**Crystals that contain nitrogen: elastic constant C12, elastic constant C33 and basal-plane product of resistivity and mean free path**

The table holds calculated elastic constant C12, elastic constant C33 and basal-plane product of resistivity and mean free path of 10 crystals that contain nitrogen. Method: PBEsol. Program: unnamed code.

| crystal | C12 (GPa) | C33 (GPa) | basal-plane product of resistivity and mean free path (×10⁻¹⁶ Ω m²) |
|---|---|---|---|
| TaWMoN3 (P3m1) | 186.4 | 741.45 | 7.64 |
| TiNb2N3 (P-6m2) | 194.0 | 799.33 | 14.32 |
| Ga2SbAsN2 (P3m1) | 101.3 | 153.36 | 24.34 |
| Nb2AlN (R-3m) | 117.4 | 325.98 | 10.97 |
| Sc3N2 (R-3m) | 74.4 | 242.36 | 11.77 |
| VN (WC type) | 206.7 | 954.40 | 44.78 |
| HfWCN (P3m1) | 201.9 | 788.71 | 10.78 |
| Nb2MoCN2 (P-6m2) | 230.2 | 754.91 | 14.06 |
| NbGaN2 (P3m1) | 131.7 | 378.52 | 15.73 |
| Ti2TaC2N (P-3m1) | 152.5 | 548.08 | 8.19 |

The elastic constant C33 and the basal-plane product of resistivity and mean free path show no clear relation in this table. VN has the largest basal-plane product of resistivity and mean free path in the table, 44.78 ×10⁻¹⁶ Ω m². The smallest basal-plane product of resistivity and mean free path belongs to TaWMoN3, with 7.64 ×10⁻¹⁶ Ω m².